### Crystals of three elements and their Fermi velocity, density of states near the Fermi level and formation energy

We consider here 6 crystals of three elements, whose Fermi velocity, density of states near the Fermi level and formation energy were computed with PBE in Quantum ESPRESSO 7.5 and are listed in the table that follows. The mean atomic mass requires no calculation, being determined by the composition.

| crystal | structure | mean Fermi velocity (×10⁵ m/s) | DOS within 0.2 eV of the Fermi level (states/eV per atom) | mean atomic mass (u) | formation energy (eV/atom) |
|---|---|---|---|---|---|
| PtMoSi | half-Heusler | 2.371 | 1.3 | 106.4 | 0.07 |
| InRu2W | Heusler | 2.048 | 1.2 | 125.2 | 0.16 |
| PdWSi | I4mm | 3.184 | 0.9 | 106.1 | 0.00 |
| CuSbSe2 | P3m1 | 4.106 | 0.4 | 85.8 | −0.02 |
| TiSiGe | Imm2 | 5.682 | 0.5 | 49.5 | −0.30 |
| TiWC2 | P-6m2 | 6.021 | 0.4 | 63.9 | −0.39 |

The Fermi velocity is highest for TiWC2, with 6.021 ×10⁵ m/s, and lowest for InRu2W, with 2.048 ×10⁵ m/s. Sorting the crystals by Fermi velocity and by formation energy yields two sequences that are mirror images of each other.